## Calculated distance to the site's neighbours and gap between filled and empty levels, point defects in crystals that contain chlorine

The table lists distance to the site's neighbours and gap between filled and empty levels for 8 point defects in crystals that contain chlorine. I calculated all values with PBE in the unnamed plane-wave code.

| crystal | crystal structure | defect | mean distance to neighbours (Å) | gap between filled and empty levels (eV) |
|---|---|---|---|---|
| NaLiBrCl | R3m | Te-doped, −1.5% biaxial strain in the (0001) plane, cell of 28 atoms | 2.98 | 0.00 |
| TiCl3 | – | Sn-doped, sheet, cell of 32 atoms | 2.76 | 0.07 |
| PbSbClO2 | Cmcm | In-doped, cell of 30 atoms | 2.35 | 0.42 |
| Cd2AgCCl | P4mm | Hg-doped, cell of 30 atoms | 2.16 | 0.00 |
| Cs2PtCl6 | Fm-3m | Se-doped, cell of 36 atoms | 2.43 | 0.00 |
| LaClO | P4/nmm | I-doped, cell of 48 atoms | 3.61 | 3.92 |
| LiAgCl2 | C2/m | Cd-doped, cell of 32 atoms | 2.92 | 0.00 |
| ScCl3 | – | Br-doped, sheet, cell of 32 atoms | 2.66 | 3.59 |

There is no obvious link between the gap between filled and empty levels and the distance to the site's neighbours in these data.